We calculated the lattice parameter b and mean nearest-neighbour distance of 9 crystals of space group Cccm with PBEsol. The calculations were run in GPAW 26.7.0, and the results are collected in the table below.

```
crystal	b (Å)	mean nearest-neighbour distance (Å)
Zr2HfTiN4	8.913	2.2041
YSc2InN4	9.247	2.2562
ZnGa2S4	9.675	2.3604
MgGa2S4	9.670	2.3656
Ga2CdS4	9.845	2.3758
CaGa2S4	9.992	2.3863
SrGa2S4	10.348	2.4048
In3Ni2Au	9.427	2.6542
Sc2GeTe4	11.534	2.8790
```

The largest mean nearest-neighbour distance in the table belongs to Sc2GeTe4 (2.8790 Å). The smallest mean nearest-neighbour distance belongs to Zr2HfTiN4 (2.2041 Å). As a rule, crystals with a larger lattice parameter b also have a larger mean nearest-neighbour distance, though the tendency is not strict. Ga2CdS4 and In3Ni2Au show an exception. The lattice parameter b is larger for Ga2CdS4 (9.845 Å, against 9.427 Å for In3Ni2Au), yet the mean nearest-neighbour distance of Ga2CdS4 is smaller: 2.3758 Å against 2.6542 Å.